**Point defects in crystals that contain tungsten: defect formation energy and density of states near the Fermi level**

For this part of the report we calculated the defect formation energy and density of states near the Fermi level of 18 point defects in crystals that contain tungsten using r2SCAN in the unnamed code, and the results are collected in the table.

| crystal | crystal structure | defect | defect formation energy (eV) | DOS within 0.4 eV of the Fermi level (states/eV per atom) |
|---|---|---|---|---|
| HfTi5W2C8 | C2/m | Ti vacancy (site 3 of 3), cell of 31 atoms | 8.24 | 0.3 |
| Ti3Al2W3C4 | P-3m1 | Ti vacancy (6-fold site), cell of 47 atoms | 5.85 | 0.4 |
| Zr2WSi2 | P4/mbm | Zr vacancy, cell of 29 atoms | 4.71 | 0.4 |
| TaWSe4 | – | W vacancy, sheet, cell of 35 atoms | 4.09 | 0.5 |
| V6WN7 | R-3 | N interstitial, cell of 29 atoms | 4.02 | 0.5 |
| Ta2WMoP4 | Amm2 | C interstitial, cell of 25 atoms | 3.57 | 0.3 |
| NbW2S6 | – | S vacancy (next to 2 Nb and 1 W), sheet, cell of 26 atoms | 3.16 | 0.4 |
| Hf3W3C5 | Cm | W vacancy (site 2 of 2), cell of 32 atoms | 2.86 | 0.3 |
| W2B | I4/mcm | N interstitial, −2% biaxial strain in the (001) plane, cell of 25 atoms | 2.79 | 0.5 |
| WMoB | P3m1 | B vacancy, cell of 26 atoms | 2.30 | 0.5 |
| VW2N3 | Amm2 | N vacancy (next to 4 V and 2 W), cell of 29 atoms | 1.87 | 0.4 |
| WMoSi2Ge2 | Cmmm | Ge vacancy, cell of 35 atoms | 1.59 | 0.3 |
| WB4 | Immm | H interstitial, cell of 41 atoms | 1.59 | 0.1 |
| Ti3WC4 | R-3m | W-on-Ti antisite (site 2 of 2), cell of 32 atoms | 1.58 | 0.3 |
| NbWMo | P3m1 | W-on-Nb antisite, cell of 27 atoms | 0.14 | 0.4 |
| WMo | C2/m | W-on-Mo antisite (next to 4 Mo and 4 W), cell of 24 atoms | 0.00 | 0.5 |
| W3Mo2N5 | Cm | W vacancy (site 3 of 3), cell of 29 atoms | -2.32 | 0.4 |
| HfWN2 | P-6m2 | Hf-on-W antisite, cell of 36 atoms | -3.07 | 0.1 |

Looking at the defect formation energy, the two ends are the Ti vacancy in HfTi5W2C8 (8.24 eV) and the Hf-on-W antisite in HfWN2 (-3.07 eV). In this table we could not see any clear relation between the defect formation energy and the density of states near the Fermi level. The 3 crystals that contain titanium have a mean defect formation energy of 5.22 eV, compared with 1.82 eV for the others. The defect formation energy is almost the same for the H interstitial in WB4 (1.59 eV) and the W-on-Ti antisite in Ti3WC4 (1.58 eV), while the density of states near the Fermi level differs clearly: 0.1 states/eV per atom against 0.3 states/eV per atom. The defects are neutral, and their energies refer to atoms exchanged with the pure elements.